For 8 crystals of space group P2_1/c that contain nitrogen, this entry gives density, lattice parameter b and lattice parameter a as obtained from PBEsol calculations in Quantum ESPRESSO 7.5. Mean atomic masses in the table come directly from the formulas, not from the calculations.

| crystal | mean atomic mass (u) | density (g/cm³) | b (Å) | a (Å) |
|---|---|---|---|---|
| TaNO | 70 | 11.1 | 5.02 | 4.9446 |
| LiScN2F2 | 20 | 2.8 | 5.03 | 5.0961 |
| ZnGeN2 | 42 | 5.8 | 6.37 | 5.4752 |
| LiScN2Cl2 | 25 | 2.2 | 6.42 | 5.1748 |
| LiScBr2N2 | 40 | 2.9 | 7.04 | 5.1839 |
| SrSiN2 | 36 | 4.4 | 7.25 | 5.9281 |
| SrVN2 | 42 | 4.8 | 7.29 | 6.2723 |
| LiScI2N2 | 56 | 3.4 | 7.80 | 5.1902 |

The lattice parameter a and the lattice parameter b mostly rise together in this table. Against the trend, ZnGeN2 combines a larger lattice parameter a than LiScBr2N2 (5.4752 Å versus 5.1839 Å) with a smaller lattice parameter b (6.37 Å versus 7.04 Å). Of the crystals listed, SrVN2 has the largest lattice parameter a, 6.2723 Å, and TaNO the smallest, 4.9446 Å. As with all calculations of this kind, the results do not show whether each crystal can be made, and some exist only on paper.